Below are the distance to the site's neighbours and change in volume per atom of 8 point defects in crystals that contain tungsten. All values were calculated with PET-OMAD-S in UPET.

```
crystal    crystal structure                      defect  mean distance to neighbours (Å)  change in volume (%)
TaWMoP3                   Cm                     11.1% C                             2.33                −2.948
TiW2               CdI2 type  Mo-doped, cell of 27 atoms                             2.72                −0.142
IrWO5                   Amm2  Mo-doped, cell of 28 atoms                             1.94                −0.103
CrAl10W                 P312  Ga-doped, cell of 36 atoms                             2.78                 0.115
WO2                   rutile                     6.25% N                             1.95                 0.605
Al5W                  P6_322  Cd-doped, cell of 36 atoms                             2.81                 0.925
Ti2W2SiC3              P-3m1                      25% Nb                             2.15                 1.181
WMoC                P2_12_12                       25% P                             2.31                 7.568
```

Of all entries, the change in volume per atom was largest for WMoC with 25% P (7.568 %) and smallest for TaWMoP3 with 11.1% C (−2.948 %). No clear relation between change in volume per atom and distance to the site's neighbours showed up in this table.